## Calculated mean nearest-neighbour distance and surface energy for films that contain tantalum

Using SevenNet 0.13.0 with SevenNet-l3i5, the mean nearest-neighbour distance and surface energy were calculated for 17 films that contain tantalum. The table below shows what came out.

```
crystal         crystal structure    film  mean nearest-neighbour distance (Å)  surface energy (J/m²)
TaNb3O8(010)                 Cmmm  10.5 Å                                1.973                    0.9
TaWN2(11-20)                 P3m1   4.5 Å                                1.984                    1.1
Ta2MoCN2(010)                Amm2  18.2 Å                                2.047                    2.6
HfTaC2(10-10)                R-3m   5.5 Å                                2.100                    3.5
Ba2TaBiO6(010)               C2/m   6.0 Å                                2.127                    0.4
TaNbC2(11-20)               P-6m2   4.5 Å                                2.154                    2.7
TaNbN2(100)                  Imm2   8.9 Å                                2.159                    2.6
TaNi3(100)                   Pmmn   4.3 Å                                2.445                    1.5
Ta2AsP(010)                  Imm2   5.1 Å                                2.506                    2.1
TaMn2Al(110)              Heusler   6.3 Å                                2.551                    2.0
TaSi2(0001)                P6_422  13.1 Å                                2.593                    1.7
Ta2NbSi6(001)                C222  13.1 Å                                2.594                    1.7
TaNb4Mo5(110)              P4/mmm   4.5 Å                                2.608                    2.2
Ta3Si2Ge4(001)                 C2   6.7 Å                                2.662                    1.6
TaInSe2(11-20)              P-6m2   8.5 Å                                2.667                    0.7
TiTaAl4(010)                 Amm2   7.9 Å                                2.733                    1.8
TaNb(110)               CsCl type   9.3 Å                                2.770                    1.9
```

Among these crystals, the surface energy is highest for HfTaC2(10-10), where it reaches 3.5 J/m². It is lowest for Ba2TaBiO6(010), at 0.4 J/m². If we compare the mean nearest-neighbour distance with the surface energy, no clear pattern appears. Knowing one of them here does not tell us much about the other. HfTaC2(10-10) and Ba2TaBiO6(010) have nearly the same mean nearest-neighbour distance, 2.100 Å and 2.127 Å, but their surface energy differs clearly: 3.5 J/m² against 0.4 J/m².